Calculated bulk moduli of crystals of space group R-3m

This table reports calculated bulk moduli for 6 crystals of space group R-3m. The calculations were made with PBE in the unnamed plane-wave code. Unlike the other columns, the mean atomic mass was not calculated but derived from the formula of each crystal.

| crystal | bulk modulus (GPa) | mean atomic mass (u) |
|---|---|---|
| RuC | 287 | 56.5 |
| CoPtO2 | 226 | 71.5 |
| NbPd | 177 | 99.7 |
| LiAlO2 | 136 | 16.5 |
| CaC6 | 99 | 16.0 |
| BiTe | 40 | 168.3 |

Sorting the crystals by bulk modulus does not bring their mean atomic masses into any recognizable pattern. The bulk modulus is highest for RuC and lowest for BiTe, with values of 287 GPa and 40 GPa.